### Calculated band gap, formation energy and volume per atom for crystals that contain oxygen

This table holds the calculated band gap, formation energy and volume per atom of 8 crystals that contain oxygen. The calculations were done in VASP 6.6.1 at the PBEsol level. The mean atomic mass in the table is not a calculated result. It follows directly from the formula. Measured band gaps are usually larger than those calculated with PBEsol.

| crystal | structure | band gap (eV) | mean atomic mass (u) | formation energy (eV/atom) | volume per atom (Å³) |
|---|---|---|---|---|---|
| WMoO6 | I4/mmm | 0.2 | 47.0 | -2.068 | 13.7 |
| TaPO5 | C2/m | 4.0 | 41.7 | -2.534 | 12.8 |
| Ti2Bi2O7 | Fd-3m | 2.6 | 56.9 | -2.307 | 12.4 |
| Na3TaNb2O9 | Cmmm | 1.8 | 38.6 | -2.627 | 12.3 |
| TaNb3O8 | C222 | 0.0 | 49.0 | -2.673 | 11.7 |
| SrCaRu2O6 | Imm2 | 0.0 | 42.6 | -1.908 | 11.6 |
| P2SO2 | I4/mmm | 0.0 | 25.2 | -0.413 | 11.4 |
| Sr2CoNiO6 | P4/mmm | 0.0 | 38.9 | -1.727 | 10.8 |

Splitting the table helps here: the 3 crystals that contain tantalum have an average band gap of 1.9 eV, the other crystals one of 0.6 eV. In most cases, the crystal with the larger volume per atom also has the larger band gap. This does not hold for WMoO6 and Ti2Bi2O7. The volume per atom of WMoO6 is larger (13.7 Å³ against 12.4 Å³), but its band gap of 0.2 eV is smaller than the 2.6 eV of Ti2Bi2O7.